**Table of computed Fermi velocity and density of states near the Fermi level for crystals of space group P-6m2**

This table gives calculated values of the Fermi velocity and density of states near the Fermi level for 10 crystals of space group P-6m2. The calculations used TPSS and were carried out in VASP. Prior to these calculations, the structures were relaxed with PBEsol. Of the quantities listed, the mean atomic mass alone is taken from the formula and not from the calculations.

```
crystal  mean Fermi velocity (×10⁵ m/s)  mean atomic mass (u)  DOS within 0.2 eV of the Fermi level (states/eV per atom)
BaLu2Zr                           2.657                 144.6                                                        1.1
LaGaIn                            5.146                 107.8                                                        0.5
TaMoN2                            3.415                  76.2                                                        0.6
CoNi2Pd                           2.840                  70.7                                                        1.2
CoNi2Ru                           2.579                  69.3                                                        1.3
Co2GeP                            5.199                  55.4                                                        0.6
Ni2GeP                            5.484                  55.2                                                        0.5
NbMoN2                            3.909                  54.2                                                        0.5
Fe2GeP                            2.280                  53.8                                                        0.9
VMoN2                             3.685                  43.7                                                        0.4
```

In general, the Fermi velocity tends to be lower where the density of states near the Fermi level is higher. One deviation concerns Co2GeP and VMoN2. The density of states near the Fermi level is higher for Co2GeP, at 0.6 states/eV per atom against 0.4 states/eV per atom, but the Fermi velocity of Co2GeP, 5.199 ×10⁵ m/s, is higher than that of VMoN2, 3.685 ×10⁵ m/s. In the series VMoN2 3.685 ×10⁵ m/s, NbMoN2 3.909 ×10⁵ m/s, TaMoN2 3.415 ×10⁵ m/s, a single element is replaced by the next one down its group of the periodic table, but the Fermi velocity neither rises nor falls consistently.